**Overview of minimum direct gap, electron affinity and ionisation energy in films that contain fluorine**

Below are the minimum direct gap, electron affinity and ionisation energy of 14 films that contain fluorine. All values come from LDA calculations run in GPAW 26.7.0. Geometries come from a prior relaxation with PBE.

```json
[
  {"crystal": "CsKY2F8(11-20)", "crystal structure": "–", "film": "8 Å, Cs at the surface", "minimum direct gap (eV)": 6.34, "electron affinity (eV)": 1.4, "ionisation energy (eV)": 7.692},
  {"crystal": "BaClF(100)", "crystal structure": "P4/nmm", "film": "8.9 Å", "minimum direct gap (eV)": 5.07, "electron affinity (eV)": 1.5, "ionisation energy (eV)": 6.602},
  {"crystal": "KYF4(11-20)", "crystal structure": "–", "film": "8 Å, K at the surface", "minimum direct gap (eV)": 6.32, "electron affinity (eV)": 1.7, "ionisation energy (eV)": 7.971},
  {"crystal": "SrCa2F6(110)", "crystal structure": "–", "film": "10 Å, F at the surface", "minimum direct gap (eV)": 6.41, "electron affinity (eV)": 1.9, "ionisation energy (eV)": 8.218},
  {"crystal": "RbAlF4(100)", "crystal structure": "P4/mbm", "film": "10.4 Å", "minimum direct gap (eV)": 5.64, "electron affinity (eV)": 1.9, "ionisation energy (eV)": 7.546},
  {"crystal": "SrPbF4(11-20)", "crystal structure": "R-3m", "film": "8.4 Å", "minimum direct gap (eV)": 4.76, "electron affinity (eV)": 2.0, "ionisation energy (eV)": 6.715},
  {"crystal": "SnF2(001)", "crystal structure": "P4_12_12", "film": "8.5 Å", "minimum direct gap (eV)": 4.36, "electron affinity (eV)": 2.0, "ionisation energy (eV)": 5.948},
  {"crystal": "PbF2(111)", "crystal structure": "fluorite", "film": "10.4 Å", "minimum direct gap (eV)": 3.99, "electron affinity (eV)": 2.8, "ionisation energy (eV)": 6.742},
  {"crystal": "KAlF4(100)", "crystal structure": "I-4m2", "film": "18.3 Å", "minimum direct gap (eV)": 5.81, "electron affinity (eV)": 3.4, "ionisation energy (eV)": 9.197},
  {"crystal": "YTeF(100)", "crystal structure": "P4/nmm", "film": "10.1 Å", "minimum direct gap (eV)": 0.94, "electron affinity (eV)": 3.7, "ionisation energy (eV)": 4.634},
  {"crystal": "SrCa2Br2F4(110)", "crystal structure": "–", "film": "10 Å, Br at the surface", "minimum direct gap (eV)": 3.89, "electron affinity (eV)": 3.9, "ionisation energy (eV)": 7.752},
  {"crystal": "Al4As3F3(010)", "crystal structure": "Cm", "film": "7.9 Å", "minimum direct gap (eV)": 1.77, "electron affinity (eV)": 4.0, "ionisation energy (eV)": 5.747},
  {"crystal": "NaInF4(11-20)", "crystal structure": "R-3m", "film": "3.9 Å", "minimum direct gap (eV)": 4.79, "electron affinity (eV)": 4.2, "ionisation energy (eV)": 8.825},
  {"crystal": "LiAgF2(100)", "crystal structure": "Pmn2_1", "film": "9.4 Å", "minimum direct gap (eV)": 1.50, "electron affinity (eV)": 5.3, "ionisation energy (eV)": 6.330}
]
```

The largest and smallest values of minimum direct gap are found for SrCa2F6(110) (6.41 eV) and YTeF(100) (0.94 eV) respectively. The electron affinity mostly decreases as the minimum direct gap increases, with some exceptions.

The tendency does not hold for NaInF4(11-20) and PbF2(111). Although NaInF4(11-20) has a larger minimum direct gap (4.79 eV against 3.99 eV), its electron affinity is larger (4.2 eV against 2.8 eV). A mean minimum direct gap of 6.16 eV is found for the 3 crystals that contain potassium. The other crystals average 3.92 eV.